This table covers 6 gadolinium-doped crystals. For each it gives substitution energy and change in volume per atom, as calculated with PBEsol using VASP.

| crystal | crystal structure | defect | substitution energy (eV) | change in volume (%) |
|---|---|---|---|---|
| BaTiO3 | Amm2 | Gd-doped, cell of 30 atoms | -0.37 | -2.2 |
| LaCo2Ge2 | I4/mmm | Gd-doped, cell of 25 atoms | -0.11 | -1.4 |
| YOs2 | P6_3/mmc | Gd-doped, cell of 36 atoms | 0.17 | 0.1 |
| InCuSe2 | I-42d | Gd-doped, cell of 32 atoms | -2.16 | 1.0 |
| InSb | zinc blende | Gd-doped, cell of 32 atoms | -0.39 | 1.4 |
| Ga2O3 | R-3c | Gd-doped, cell of 40 atoms | -2.71 | 3.0 |

The change in volume per atom ranges from -2.2 % for Gd-doped BaTiO3 to 3.0 % for Gd-doped Ga2O3. Crystals with a larger change in volume per atom mostly have a lower substitution energy. Not every pair fits. For Gd-doped YOs2 the change in volume per atom is 0.1 %, for Gd-doped BaTiO3 it is -2.2 %, so Gd-doped YOs2 has the larger change in volume per atom. Its substitution energy, 0.17 eV, is still higher than that of Gd-doped BaTiO3, -0.37 eV.